Maximum zone-centre phonon frequencies without LO shift of crystals that contain scandium

Calculated maximum zone-centre phonon frequencies without LO shift for 10 crystals that contain scandium. Method: PBEsol. Code: Quantum ESPRESSO. Not computed: mean atomic mass. It is fixed by the formula.

| crystal | structure | max. phonon at Γ, no LO shift (cm⁻¹) | mean atomic mass (u) |
|---|---|---|---|
| ScInS2 | R-3m | 315.9 | 56.0 |
| Sc2InN3 | I-4m2 | 624.4 | 41.1 |
| YScN2 | I4_1/amd | 481.8 | 40.5 |
| ScAu2 | I4/mmm | 219.3 | 146.3 |
| YScAl2N4 | P4mm | 803.0 | 30.5 |
| ScAlMgO4 | R3m | 716.1 | 22.9 |
| YSc2In3N6 | C2/m | 552.0 | 50.6 |
| YScN2 | P4/mmm | 527.6 | 40.5 |
| Sc3InC | Pm-3m | 451.0 | 52.3 |
| ScBiTeO2 | I4mm | 472.7 | 82.7 |

Largest value of maximum zone-centre phonon frequency without LO shift is for YScAl2N4 (803.0 cm⁻¹). Smallest is for ScAu2 (219.3 cm⁻¹). Maximum zone-centre phonon frequency without LO shift and mean atomic mass tend to move in opposite directions here. There are exceptions. YSc2In3N6 and YScN2 (I4_1/amd) go against this. Maximum zone-centre phonon frequency without LO shift: 552.0 cm⁻¹ for YSc2In3N6, 481.8 cm⁻¹ for YScN2 (I4_1/amd). Mean atomic mass: 50.6 u for YSc2In3N6, 40.5 u for YScN2 (I4_1/amd). So YSc2In3N6 has the higher maximum zone-centre phonon frequency without LO shift but the higher mean atomic mass. Split the table. The 5 crystals that contain nitrogen have a mean maximum zone-centre phonon frequency without LO shift of 597.8 cm⁻¹. The remaining ones have 435.0 cm⁻¹.